**Calculated densities of states near the Fermi level for crystals that contain tantalum**

The values in this table were calculated, not taken from elsewhere: densities of states near the Fermi level for 8 crystals that contain tantalum, from r2SCAN runs in GPAW. I used structures that had been relaxed beforehand with PBEsol. The mean atomic mass was not a result of the calculations but followed from the formula.

```
crystal            DOS within 0.2 eV of the Fermi level (states/eV per atom)  mean atomic mass (u)
TaSF2 (P4/mmm)                                                         0.454                  62.8
TaAs (WC type)                                                         0.133                 127.9
ZrTaN2 (P-3m1)                                                         0.403                  75.0
TaNbV2Si4 (Pmm2)                                                       0.371                  61.0
TaP (WC type)                                                          0.134                 106.0
HfTaC2 (P4/mmm)                                                        0.247                  95.9
HfTi2TaSi4 (Pmmm)                                                      0.518                  70.9
TaN (WC type)                                                          0.028                  97.5
```

The density of states near the Fermi level and the mean atomic mass tended to move in opposite directions: where the density of states near the Fermi level was higher, the mean atomic mass was mostly lower. HfTi2TaSi4 and TaNbV2Si4 did not fit this. The density of states near the Fermi level of HfTi2TaSi4 was higher (0.518 states/eV per atom against 0.371 states/eV per atom), but its mean atomic mass was higher, 70.9 u against 61.0 u.

In terms of density of states near the Fermi level, HfTi2TaSi4 was at the top with 0.518 states/eV per atom and TaN at the bottom with 0.028 states/eV per atom. With only one element replaced by the next one down its group, the density of states near the Fermi level showed no steady trend (TaN 0.028 states/eV per atom, TaP 0.134 states/eV per atom, TaAs 0.133 states/eV per atom).